We use SIESTA 5.4.2 with PW91 to calculate the mean nearest-neighbour distance, minimum direct gap and electron affinity of 12 single layers. The table shows the results.

| crystal | mean nearest-neighbour distance (Å) | minimum direct gap (eV) | electron affinity (eV) |
|---|---|---|---|
| ZrTiSnS6 | 2.497 | 0.83 | 6.0 |
| TiSn2S6 | 2.530 | 0.95 | 5.8 |
| BiSbTeSe2 | 2.951 | 1.20 | 4.9 |
| GaBi2SbTe6 | 2.966 | 0.63 | 4.8 |
| PtS2 | 2.416 | 1.89 | 4.6 |
| PbCl2 | 2.956 | 3.63 | 4.4 |
| PbBr2 | 3.091 | 3.20 | 4.3 |
| WMoS4 | 2.426 | 1.71 | 4.3 |
| GeSb2Te4 | 3.038 | 0.91 | 4.2 |
| ScCl3 | 2.501 | 3.85 | 4.2 |
| GaCl3 | 2.414 | 3.67 | 4.1 |
| PbI2 | 3.286 | 2.93 | 3.9 |

We find no clear connection between the electron affinity and the mean nearest-neighbour distance of these crystals. The mean nearest-neighbour distance ranges from 2.414 Å for GaCl3 up to 3.286 Å for PbI2.